**Computed density of states near the Fermi level and maximum atomic spin moment for films that contain germanium**

Below are 10 films that contain germanium with their density of states near the Fermi level and maximum atomic spin moment. We computed them with r2SCAN, using VASP. The structures were relaxed beforehand with PBEsol.

| crystal | crystal structure | film | DOS within 0.2 eV of the Fermi level (states/eV per atom) | max. spin moment of an atom (μB) |
|---|---|---|---|---|
| HfMnAl2Ge2(100) | – | 8 Å, Hf at the surface | 0.339 | 2.794 |
| MnPdGe(10-10) | P-62m | 16.3 Å | 0.355 | 3.938 |
| LaFeGe3(100) | I4mm | 8.6 Å | 0.419 | 2.554 |
| MnAl2FeGe2(100) | – | 8 Å, Fe at the surface | 0.457 | 2.723 |
| MnCrAl2Ge2(100) | – | 8 Å, Cr at the surface | 0.510 | 3.149 |
| MgMn2ZnGe2(100) | – | 8 Å, Zn at the surface | 0.570 | 3.703 |
| VGe2(0001) | P6_222 | 10.9 Å | 0.572 | 1.875 |
| MnAlGe(001) | P4/nmm | 11.7 Å | 0.612 | 3.011 |
| VGeSn(010) | Fdd2 | 6.7 Å | 0.794 | 2.278 |
| Mn3Ge(0001) | P6_3/mmc | 6.2 Å | 0.849 | 3.113 |

There is no clear trend between maximum atomic spin moment and density of states near the Fermi level among these crystals. MnPdGe(10-10) has the largest maximum atomic spin moment, at 3.938 μB. VGe2(0001) has the smallest maximum atomic spin moment, at 1.875 μB.